The table below lists the densities of states near the Fermi level I have calculated so far for 17 crystals that contain aluminium, using PBEsol in FLEUR MaX-R8.1. The mean atomic mass column is taken from the formulas and not from any of the runs.

```
crystal      structure  mean atomic mass (u)  DOS within 0.2 eV of the Fermi level (states/eV per atom)
AlW7              P2/m                 164.2                                                      0.493
AlAu2         P6_3/mmc                 140.3                                                      0.223
Al3Pb2            Immm                  99.1                                                      0.431
TiAlCoIr          P4mm                  81.5                                                      0.576
Al2CoPt         Pmc2_1                  77.0                                                      0.575
LuAl2      cubic Laves                  76.3                                                      0.594
Al2CoIr           Pmma                  76.3                                                      0.421
BaAl2           P4/nmm                  63.8                                                      0.287
Al4Rh3          I4/mmm                  59.5                                                      0.382
Al3InNi4         Im-3m                  53.8                                                      0.443
Al3Sn             Cmmm                  49.9                                                      0.458
BaAl4           I4/mmm                  49.1                                                      0.267
La2AlNiO6       P4/mmm                  45.9                                                      0.099
Zr2AlN3         I4/mmm                  41.9                                                      0.200
Al4Co3            C2/m                  40.7                                                      0.891
Sc2Al         P6_3/mmc                  39.0                                                      1.248
TiAl2             Cmmm                  33.9                                                      0.434
```

In this table, the mean atomic mass and the density of states near the Fermi level show no clear connection. The density of states near the Fermi level ranges from 0.099 states/eV per atom for La2AlNiO6 to 1.248 states/eV per atom for Sc2Al.